**Computed distance to the site's neighbours and change in volume per atom, point defects in crystals that contain silicon**

The table below lists the distance to the site's neighbours and change in volume per atom of 10 point defects in crystals that contain silicon, which we calculate with SevenNet-l3i5 in SevenNet 0.13.0.

| crystal | crystal structure | defect | mean distance to neighbours (Å) | change in volume (%) |
|---|---|---|---|---|
| TiSi2 | Fddd | Sc-doped, −3% biaxial strain in the (010) plane, cell of 36 atoms | 2.706 | 0.4 |
| Pd2Si | P-62m | 16.7% Ge | 2.674 | 1.2 |
| HfTi3Si4 | Pm | 6.25% As | 2.639 | 0.5 |
| MnFePdSi | F-43m | 25% Pt | 2.522 | 1.0 |
| Si2Ge | Cm | 25% Ga | 2.433 | 1.1 |
| Si9Ge | Cm | Ga-doped, cell of 30 atoms | 2.430 | 0.9 |
| V3Co4MoSi4 | P-43m | 25% Ga | 2.421 | 1.3 |
| SiGeSn2O8 | Imm2 | 25% Bi | 2.173 | 3.3 |
| Ge2SiN4 | I-42d | In-doped, cell of 28 atoms | 2.113 | 3.6 |
| Si2GeN4 | Pm | 12.5% Bi | 2.101 | 1.9 |

The change in volume per atom ranges from 0.4 % for Sc-doped TiSi2 to 3.6 % for In-doped Ge2SiN4. As a rule, where the change in volume per atom is larger, the distance to the site's neighbours is smaller. Compare Pd2Si with 16.7% Ge with Ga-doped Si9Ge: Pd2Si with 16.7% Ge has the larger change in volume per atom, 1.2 % against 0.9 %, while its distance to the site's neighbours of 2.674 Å is larger than the 2.430 Å of Ga-doped Si9Ge. For the 5 crystals that contain germanium, the mean change in volume per atom is 2.2 %. For all others it is 0.9 %.